## Computed mean nearest-neighbour distance and density of crystals that contain iridium

Calculations with LDA in SIESTA 5.4.2 supplied the mean nearest-neighbour distance and density shown for the 19 crystals that contain iridium in this table. The mean atomic mass in the table is not a calculated result but follows directly from the chemical formula.

```
crystal      structure  mean nearest-neighbour distance (Å)  density (g/cm³)  mean atomic mass (u)
AlIrO4          I4_1md                               1.8723            8.258                 47.20
NbIr2RuO8         Imm2                               1.9549            9.208                 58.87
Cu2IrReN6          R-3                               1.9266            9.892                 58.96
NiPd2IrSi4          Pm                               2.3558            8.813                 72.01
Nb3IrSi4            Pm                               2.4769            8.306                 72.91
IrWO4             Cmmm                               1.9508           11.399                 73.34
TiCu4Ir          F-43m                               2.4642           11.439                 82.38
Al2RhIr         P4/mmm                               2.5656           11.148                 87.27
Ni2PdIrGe4          Pm                               2.3759           10.316                 88.32
NiPt2IrSi4          Pm                               2.3562           11.380                 94.18
SrTiGaIr         F-43m                               2.8110            9.649                 99.36
IrRuSe4         P2_1/c                               2.4544            9.523                101.53
IrRu5            P-6m2                               2.6156           14.560                116.26
Nb3Ir            Pm-3n                               2.6167           11.906                117.73
TaCo2Ir         P4/mmm                               2.5894           16.467                122.76
LiIr2Sn        Heusler                               2.6536           14.722                127.52
AuIrSe2           R-3m                               2.4489           10.453                136.78
AlIr3Pb2I2        Imm2                               2.7430           11.353                158.98
PdIr3       Cu3Au type                               2.6995           20.387                170.77
```

Sorting the table by mean nearest-neighbour distance shows the mean atomic mass changing in the same direction in most cases, if not in all. Among the crystals that break the pattern are SrTiGaIr and AuIrSe2, where a larger mean nearest-neighbour distance for SrTiGaIr (2.8110 Å against 2.4489 Å) goes with a lower mean atomic mass (99.36 u against 136.78 u). A similar exception holds for Nb3IrSi4 compared with NiPt2IrSi4: with 2.4769 Å against 2.3562 Å, Nb3IrSi4 has the larger mean nearest-neighbour distance, but its mean atomic mass is lower, at 72.91 u as opposed to 94.18 u for NiPt2IrSi4. Volumes from LDA tend to be a little smaller than measured ones, which makes the densities slightly too high.